**Films with (001) faces that contain bismuth: mean nearest-neighbour distance and surface energy**

Below, 12 films with (001) faces that contain bismuth are compared by their mean nearest-neighbour distance and surface energy. Every entry is a calculated result, obtained with PBE in Quantum ESPRESSO.

| crystal | crystal structure | film | mean nearest-neighbour distance (Å) | surface energy (J/m²) |
|---|---|---|---|---|
| BiS2(001) | C2/m | 13.2 Å | 2.4235 | 0.09 |
| InBi(001) | P4/nmm | 15.0 Å | 3.1213 | 0.19 |
| NiBi2(001) | C2/m | 21.8 Å | 2.6853 | 0.24 |
| GaBiO3(001) | C2/m | 6.9 Å | 2.0538 | 0.31 |
| NaBiO2(001) | C2/c | 9.6 Å | 2.1853 | 0.32 |
| BiF3(001) | Pnma | 7.6 Å | 2.2706 | 0.36 |
| PdBi2(001) | C2/m | 5.6 Å | 2.8104 | 0.40 |
| Ca2Bi(001) | I4/mmm | 8.5 Å | 3.4347 | 0.42 |
| BiAsO4(001) | I4_1/a | 11.9 Å | 1.8523 | 0.42 |
| YBi(001) | rock salt | 9.5 Å | 3.1051 | 0.49 |
| LuBi(001) | rock salt | 9.3 Å | 3.0482 | 0.50 |
| In2Ni3Bi2(001) | C2/m | 15.6 Å | 2.6405 | 0.68 |

The mean nearest-neighbour distance ranges from 1.8523 Å for BiAsO4(001) to 3.4347 Å for Ca2Bi(001). There is no discernible relation between the mean nearest-neighbour distance and the surface energy in these data. NiBi2(001) and In2Ni3Bi2(001) have nearly the same mean nearest-neighbour distance, at 2.6853 Å and 2.6405 Å. Their surface energies, however, differ clearly: 0.24 J/m² and 0.68 J/m².